Below are band gaps for 14 crystals that contain oxygen. The values were computed with PBEsol, using FLEUR. The crystal structures were relaxed beforehand with r2SCAN. Mean atomic mass: from the formula, not from the calculations.

| crystal | structure | mean atomic mass (u) | band gap (eV) |
|---|---|---|---|
| MgIn2O4 | spinel | 45.42 | 1.93 |
| Hf2N2O | P-1 | 80.20 | 1.88 |
| YTaO4 | P-4m2 | 55.64 | 2.38 |
| La2TiRuO6 | P4/mmm | 52.28 | 0.00 |
| Sr2HfRuO6 | I4/m | 55.08 | 0.00 |
| HfGe3O8 | C2/m | 43.70 | 2.03 |
| HfWO4 | P4/nmm | 71.05 | 0.00 |
| SrZrO3 | Pnma | 45.37 | 3.69 |
| SnBiO4 | I-4m2 | 65.28 | 0.00 |
| CaMnO2 | P4/mmm | 31.75 | 0.00 |
| BaSr3O4 | Pm-3m | 58.02 | 2.40 |
| ZrHfO4 | I4_1/a | 55.62 | 4.23 |
| ZrSnPb2O6 | Pmm2 | 72.03 | 2.67 |
| NbSnPb2O6 | P4/mmm | 72.20 | 0.00 |

Although YTaO4 and ZrHfO4 are nearly equal in mean atomic mass, at 55.64 u and 55.62 u, their band gap differs clearly, at 2.38 eV and 4.23 eV. Mean atomic mass and band gap show no clear relation in this table. Crystals that contain zirconium (3 of them) average 3.53 eV in band gap. The remaining crystals average 0.97 eV.

These calculations do not show whether all of these crystals can be made. Some exist only on paper.